**The minimum direct gap and ionisation energy of films that contain mercury from calculation**

For 6 films that contain mercury, the minimum direct gap and ionisation energy given below were calculated with PBE0@PBE in GPAW. The crystal structures had been relaxed beforehand with r2SCAN.

```
crystal         crystal structure    film  minimum direct gap (eV)  ionisation energy (eV)
HgP4(010)                  P2_1/c   7.8 Å                    1.833                   5.581
Cd2HgS3(11-20)               P3m1   4.1 Å                    3.362                   6.819
KHgS(001)                    C2/m  21.3 Å                    2.539                   3.848
K4HgP2(11-20)                R-3m   8.4 Å                    1.586                   3.599
Cd2HgTe2S(010)               Imm2   4.5 Å                    2.885                   6.074
Cd5HgS6(010)                   Cm  18.9 Å                    2.638                   6.853
```

Crystals with a higher ionisation energy tend to have a larger minimum direct gap as well. HgP4(010) is an exception: its ionisation energy is higher than that of KHgS(001) (5.581 eV against 3.848 eV), yet its minimum direct gap is smaller (1.833 eV against 2.539 eV). Cd2HgS3(11-20) and Cd5HgS6(010) are almost alike in ionisation energy, at 6.819 eV and 6.853 eV, while their values of minimum direct gap, 3.362 eV and 2.638 eV, are well apart. Of the crystals listed, 3 contain cadmium. Their minimum direct gap averages 2.962 eV, that of the others 1.986 eV. The minimum direct gap ranges from 1.586 eV for K4HgP2(11-20) to 3.362 eV for Cd2HgS3(11-20).